This table holds calculated density of states near the Fermi level and volume per atom for 9 crystals that contain indium. The method is SG4, and the program is VASP. Unlike the other columns, the mean atomic mass is taken from the formula alone.

| crystal | structure | DOS within 0.2 eV of the Fermi level (states/eV per atom) | mean atomic mass (u) | volume per atom (Å³) |
|---|---|---|---|---|
| In2Ni3Au | P6/mmm | 0.804 | 100.4 | 16.35 |
| In2Ni3Ag | P6/mmm | 0.790 | 85.6 | 16.42 |
| AlInPt6 | P4/mmm | 0.709 | 164.0 | 15.18 |
| In2Ni3Sb | P6/mmm | 0.662 | 87.9 | 16.75 |
| In2Ni3Sn | P6/mmm | 0.556 | 87.4 | 16.75 |
| InAu2SnSb | P3m1 | 0.430 | 149.8 | 23.62 |
| InAu2PdSb | P3m1 | 0.394 | 147.4 | 21.02 |
| In2AuPd2 | P3m1 | 0.393 | 127.9 | 18.86 |
| GaIn3Sb2P2 | R3m | 0.038 | 90.0 | 28.18 |

Crystals with a higher density of states near the Fermi level mostly have a smaller volume per atom. InAu2SnSb and In2AuPd2 go against this. InAu2SnSb has the higher density of states near the Fermi level, 0.430 states/eV per atom to 0.393 states/eV per atom, while its volume per atom of 23.62 Å³ is larger than the 18.86 Å³ of In2AuPd2. The density of states near the Fermi level ranges from 0.038 states/eV per atom for GaIn3Sb2P2 up to 0.804 states/eV per atom for In2Ni3Au. If we group by whether the crystals contain nickel, the 4 that do average 0.703 states/eV per atom in density of states near the Fermi level, and the others 0.393 states/eV per atom.